The table below lists the Fermi velocity, density of states near the Fermi level and lattice parameter a of 7 crystals with the Heusler structure, as I calculated them with r2SCAN+rVV10 in VASP 6.6.1.

```
crystal  mean Fermi velocity (×10⁵ m/s)  DOS within 0.2 eV of the Fermi level (states/eV per atom)  a (Å)
Ni2PdSn                             6.1                                                        0.6  6.018
Ni2CuSn                             6.5                                                        0.5  5.903
LiCo2Ge                             5.2                                                        0.4  5.533
ZrZnCu2                             6.0                                                        0.3  6.144
Li2AlAg                            11.1                                                        0.3  6.209
Cd2AgAu                            15.1                                                        0.2  6.668
VAlOs2                              4.1                                                        0.2  5.992
```

The Fermi velocity tends to grow with the lattice parameter a, with some exceptions. One deviation concerns ZrZnCu2 and Ni2CuSn: with 6.144 Å against 5.903 Å, ZrZnCu2 has the larger lattice parameter a, yet its Fermi velocity, 6.0 ×10⁵ m/s, is lower than the 6.5 ×10⁵ m/s of Ni2CuSn. The lattice parameter a ranges from 5.533 Å for LiCo2Ge to 6.668 Å for Cd2AgAu.